# On the work function and density of states near the Fermi level of films that contain vanadium

Calculations with rVV10 in VASP 6.6.1 yield the work function and density of states near the Fermi level of 10 films that contain vanadium, which the table collects. Before these calculations, the structures were relaxed with PBEsol.

| crystal | crystal structure | film | work function (eV) | DOS within 0.2 eV of the Fermi level (states/eV per atom) |
|---|---|---|---|---|
| VGeSn(010) | Fdd2 | 11.2 Å | 4.4 | 0.903 |
| VSi2(0001) | P6_422 | 8.4 Å | 4.3 | 0.970 |
| TaVB4(10-11) | – | 8 Å, Ta at the surface | 4.6 | 0.308 |
| ZrTiV2S4(010) | – | 12 Å, Zr at the surface | 3.6 | 0.662 |
| HfTiV2S4(010) | – | 12 Å, Hf at the surface | 3.9 | 0.668 |
| TaVP2(100) | Imm2 | 9.6 Å | 4.9 | 0.680 |
| TiVS2(010) | – | 12 Å, Ti at the surface | 3.4 | 0.654 |
| VP(10-10) | NiAs type | 8.0 Å | 4.9 | 0.931 |
| TiVSi4(010) | Amm2 | 3.5 Å | 4.7 | 1.223 |
| VB2(10-11) | – | 8 Å, V at the surface | 4.8 | 0.380 |

No tendency connects the work function with the density of states near the Fermi level among these crystals. Of the crystals in the table, TiVSi4(010) has the highest density of states near the Fermi level, 1.223 states/eV per atom, and TaVB4(10-11) the lowest density of states near the Fermi level, 0.308 states/eV per atom.